# A comparison of density and mean nearest-neighbour distance among crystals that contain carbon

The table below lists the density and mean nearest-neighbour distance of 10 crystals that contain carbon, all calculated with PBE in Quantum ESPRESSO.

| crystal | structure | density (g/cm³) | mean nearest-neighbour distance (Å) |
|---|---|---|---|
| GeC7 | Amm2 | 4.462 | 1.60 |
| Ti2CrCN2 | P-3m1 | 5.461 | 2.11 |
| Ta2CN | C2/m | 14.611 | 2.20 |
| Mo4BP2C | P-3m1 | 7.609 | 2.26 |
| Si5Ge5Sn2C2 | R3m | 4.446 | 2.28 |
| Nb3AlC2 | P6_3/mmc | 6.757 | 2.31 |
| ZrHf2C3 | P-3m1 | 10.518 | 2.33 |
| Zr3AlC2 | P6_3/mmc | 5.611 | 2.42 |
| In2Pt10CS | Pmmm | 16.770 | 2.49 |
| K5AuCO | R3m | 2.567 | 2.67 |

The two ends of the range in density are marked by In2Pt10CS, with 16.770 g/cm³, and by K5AuCO, with 2.567 g/cm³. Comparing the mean nearest-neighbour distance with the density across the table reveals no clear trend.